### Computed mean nearest-neighbour distance, band gap and maximum atomic spin moment of selected films with (11-20) faces

The mean nearest-neighbour distance, band gap and maximum atomic spin moment shown for the following 7 films with (11-20) faces were obtained by calculation, with PBEsol as the method and VASP as the code.

```
crystal,crystal structure,film,mean nearest-neighbour distance (Å),band gap (eV),max. spin moment of an atom (μB)
KGdS2(11-20),R-3m,6.1 Å,2.7703,1.1,6.8
SrEuAsI(11-20),R3m,4.5 Å,2.9405,0.3,6.7
CoRh(11-20),R-3m,6.5 Å,2.4589,0.0,1.9
NiPt(11-20),WC type,6.7 Å,2.4687,0.0,0.8
NiAg(11-20),WC type,8.1 Å,2.4557,0.0,0.5
CoPtO2(11-20),R-3m,4.2 Å,1.8644,0.0,1.6
TiN(11-20),WC type,7.2 Å,2.0157,0.0,0.3
```

The mean nearest-neighbour distance ranges from 1.8644 Å for CoPtO2(11-20) to 2.9405 Å for SrEuAsI(11-20). In most cases, a crystal whose band gap is larger also has a larger mean nearest-neighbour distance. For KGdS2(11-20) and SrEuAsI(11-20), the relation is reversed. The band gap of KGdS2(11-20) is larger (1.1 eV against 0.3 eV), but its mean nearest-neighbour distance is smaller (2.7703 Å against 2.9405 Å).